We calculate the transverse speed of sound, shear modulus and volume per atom of 7 crystals of space group I4/mmm that contain oxygen with r2SCAN+rVV10 in the unnamed plane-wave code and collect the values in the table below.

```
crystal,transverse speed of sound (km/s),shear modulus (GPa),volume per atom (Å³)
SrO2,3.274,51.75,13.71
Ca4P2O,4.337,49.64,21.42
Ca4As2O,3.685,46.98,22.36
BaO2,2.691,41.60,16.32
Ca4Sb2O,3.104,38.05,25.23
Ca4Bi2O,2.538,34.82,26.09
CsAgO,1.342,9.77,26.21
```

The table shows a tendency for the transverse speed of sound to increase with the shear modulus. Compare SrO2 with Ca4P2O: SrO2 has the higher shear modulus (51.75 GPa versus 49.64 GPa) but the lower transverse speed of sound (3.274 km/s versus 4.337 km/s). Of the crystals, 4 contain calcium. Their mean transverse speed of sound is 3.416 km/s, compared with 2.436 km/s for the rest. CsAgO shows the lowest transverse speed of sound, 1.342 km/s, and Ca4P2O the highest, 4.337 km/s.